We calculated the Fermi velocity and lattice parameter a of 10 crystals with the rock-salt structure with r2SCAN-L in VASP 6.6.1, and the table collects the results.

```
crystal  mean Fermi velocity (×10⁵ m/s)   a (Å)
ZrN                                 9.9  4.5917
TaC                                 9.4  4.4750
PdTe                                9.4  5.5991
GaSe                                9.0  5.5035
InTe                                8.6  6.2608
TaO                                 7.8  4.4895
AlP                                 6.1  5.0345
TaGe                                5.8  5.2480
HgS                                 4.8  5.5659
CdO                                 2.0  4.7405
```

The Fermi velocity ranges from 2.0 ×10⁵ m/s for CdO to 9.9 ×10⁵ m/s for ZrN. The lattice parameter a and the Fermi velocity vary here without a clear connection.